Work function and density of states near the Fermi level of sheets that contain selenium

This table records the calculated work function and density of states near the Fermi level for 15 sheets that contain selenium. All calculations were done with LDA in VASP. All structures used here had first been relaxed with PBE+D3(BJ).

| crystal | form | work function (eV) | DOS within 0.2 eV of the Fermi level (states/eV per atom) |
|---|---|---|---|
| WSeC | single layer | 4.7 | 0.47 |
| TiSeS | 4 layers | 5.7 | 0.28 |
| TaSnSe4 | 2 layers | 5.6 | 0.41 |
| HfTaSe4 | 2 layers | 5.1 | 0.39 |
| TaSbSe4 | 2 layers | 5.6 | 0.31 |
| ZrHf2Te3Se3 | 2 layers | 5.2 | 0.20 |
| NbMoSe4 | 2 layers | 5.8 | 0.66 |
| TiSnSe4 | 2 layers | 6.0 | 0.23 |
| TaPtSeS3 | 2 layers | 5.2 | 0.60 |
| VSnSeS3 | 2 layers | 5.8 | 0.55 |
| ReSeS | single layer | 4.5 | 0.54 |
| Nb4FeSe8 | single layer | 5.7 | 0.45 |
| NbSe2 | 5 layers | 5.9 | 0.88 |
| Hf3TaSe5S3 | single layer | 5.3 | 0.30 |
| PtSe2 | 5 layers | 5.1 | 0.22 |

Comparing the work function with the density of states near the Fermi level gave no clear pattern for the crystals in the table. The largest work function in the table was found for TiSnSe4 (6.0 eV), the smallest work function for ReSeS (4.5 eV).